Crystals of space group I-42m: calculated mean nearest-neighbour distance, density and band gap

Using SIESTA at the WC level, I obtained the mean nearest-neighbour distance, density and band gap for 10 crystals of space group I-42m, as tabulated below. Calculations of this type leave open whether each crystal can be made. Several of them are known only on paper.

| crystal | mean nearest-neighbour distance (Å) | density (g/cm³) | band gap (eV) |
|---|---|---|---|
| NiCu2SnS4 | 2.2445 | 4.8 | 0.0 |
| ZnAg2SnS4 | 2.4088 | 4.8 | 0.2 |
| La2CrO6 | 1.9884 | 5.0 | 2.4 |
| BeCo3O4 | 1.7459 | 5.3 | 0.0 |
| Cs3TaO8 | 1.8988 | 5.4 | 3.1 |
| NaLaSn2O6 | 2.1634 | 6.2 | 1.5 |
| ZnAu2SnS4 | 2.4095 | 6.5 | 0.0 |
| HfZnAu2S4 | 2.3931 | 7.2 | 1.1 |
| NaLaPb2O6 | 2.2605 | 7.5 | 0.0 |
| BeHg3O4 | 1.8840 | 10.1 | 0.0 |

Within this table, the band gap and the density appear to be unrelated.